**Lattice parameter a and Grüneisen parameter across crystals with the fcc structure**

Calculated lattice parameter a and Grüneisen parameter for 8 crystals with the fcc structure. Method: PBEsol. Code: Quantum ESPRESSO.

```
crystal   a (Å)  Grüneisen parameter at 300 K
Ba       6.1565                         0.567
Y        4.9720                         0.938
Ca       5.4534                         1.051
Zr       4.4638                         1.113
Pd       3.8778                         2.237
Pt       3.9129                         2.557
Ru       3.7662                         2.567
Re       3.8802                         2.663
```

The Grüneisen parameter of Re is the largest here, 2.663. That of Ba is the smallest, 0.567. Grüneisen parameter and lattice parameter a tend to move in opposite directions here. There are exceptions. Ca and Y go against this. Grüneisen parameter: 1.051 for Ca, 0.938 for Y. Lattice parameter a: 5.4534 Å for Ca, 4.9720 Å for Y. So Ca has the larger Grüneisen parameter but the larger lattice parameter a.